Elastic constant C44, shear modulus, degree of spin polarisation near the Fermi level and elastic constant C12 of crystals that contain chromium

Let's look at 6 crystals that contain chromium. We use VASP 6.6.1 with PBEsol to calculate their elastic constant C44, shear modulus, degree of spin polarisation near the Fermi level and elastic constant C12, and the table sums them up.

```
crystal,C44 (GPa),shear modulus (GPa),degree of spin polarisation (%),C12 (GPa)
Cr3Si (Fm-3m),138.8,93.4,1.88,198.42
NbCrC2 (P4/mmm),145.8,180.0,39.71,194.03
HfCr3N4 (Pm-3m),140.6,170.4,45.49,107.35
TiCr3N4 (Pm-3m),128.5,158.3,51.49,125.97
CrGaCo2 (Heusler),151.9,83.8,94.78,205.74
Li3CrS4 (P-43m),2.2,5.2,100.00,3.13
```

The table shows a clear tendency. Crystals whose degree of spin polarisation near the Fermi level is higher mostly have a shear modulus that is lower. Compare HfCr3N4 with Cr3Si. With 45.49 % against 1.88 %, HfCr3N4 has the higher degree of spin polarisation near the Fermi level, yet its shear modulus of 170.4 GPa comes out higher than the 93.4 GPa we find for Cr3Si.